For 14 films with (10-10) faces, electron affinity and minimum direct gap were calculated with PBE, using VASP.

\begin{tabular}{lrrrr}
\hline
crystal & crystal structure & film & electron affinity (eV) & minimum direct gap (eV) \\
\hline
Na2LiF3(10-10) & P-3m1 & 11.0 Å & 1.57 & 5.15 \\
MgO(10-10) & P6\_3/mmc & 15.2 Å & 2.18 & 3.05 \\
AlN(10-10) & P6\_3/mmc & 8.6 Å & 3.02 & 1.77 \\
Mg6Te2SeS3(10-10) & P31m & 6.4 Å & 3.22 & 2.64 \\
ZnTe(10-10) & wurtzite & 3.8 Å & 3.32 & 2.09 \\
HfTiC2(10-10) & R-3m & 3.7 Å & 3.41 & 0.49 \\
Mg2Zn3SnSe3S3(10-10) & P31m & 12.1 Å & 3.48 & 1.54 \\
GaP(10-10) & wurtzite & 16.8 Å & 3.81 & 1.48 \\
GaN(10-10) & wurtzite & 5.6 Å & 3.91 & 1.93 \\
ZnS(10-10) & P6\_3mc & 11.1 Å & 4.19 & 0.95 \\
In6Sb3AsP2(10-10) & P31m & 13.4 Å & 4.24 & 0.45 \\
CdZnS2(10-10) & P6\_3mc & 6.9 Å & 4.30 & 1.49 \\
CdS(10-10) & wurtzite & 18.1 Å & 4.65 & 1.30 \\
AlIn5N6(10-10) & P31m & 15.8 Å & 4.84 & 0.47 \\
\hline
\end{tabular}

Of all crystals here, AlIn5N6(10-10) has the largest electron affinity and Na2LiF3(10-10) the smallest. A smaller minimum direct gap is mostly found in crystals whose electron affinity is larger. The trend fails for CdZnS2(10-10) against HfTiC2(10-10). Electron affinity: 4.30 eV and 3.41 eV. Minimum direct gap: 1.49 eV and 0.49 eV. So CdZnS2(10-10) has the larger electron affinity, yet its minimum direct gap is larger. ZnTe(10-10) is also an exception. Its electron affinity is larger than that of AlN(10-10) (3.32 eV against 3.02 eV), yet its minimum direct gap is larger (2.09 eV against 1.77 eV). The 3 crystals that contain magnesium have a mean electron affinity of 2.96 eV, the others one of 3.75 eV.